We consider 6 films that contain oxygen. Their band gap and electron affinity were calculated at the r2SCAN+D3(BJ)-ATM level with the unnamed code and are listed in the table. The geometries were taken from a preceding relaxation with PBEsol.

| crystal | crystal structure | film | band gap (eV) | electron affinity (eV) |
|---|---|---|---|---|
| Gd2O3(0001) | – | 12 Å, O at the surface | 4.2 | 1.926 |
| BaScIO2(100) | Cmcm | 6.0 Å | 2.7 | 3.530 |
| AlAsN2O(010) | Cc | 8.7 Å | 2.6 | 4.038 |
| Gd2SeO2(0001) | – | 12 Å, Se at the surface | 1.2 | 5.399 |
| SnSiO4(001) | P-42_1m | 11.9 Å | 0.5 | 4.874 |
| TiVO4(100) | P-42_1m | 9.1 Å | 0.3 | 5.453 |

A larger band gap is mostly accompanied by a smaller electron affinity in this set, though not in every case. Gd2SeO2(0001) runs against this trend. Its band gap is larger than that of SnSiO4(001) (1.2 eV against 0.5 eV), yet its electron affinity is larger (5.399 eV against 4.874 eV). The band gap ranges from 0.3 eV for TiVO4(100) to 4.2 eV for Gd2O3(0001).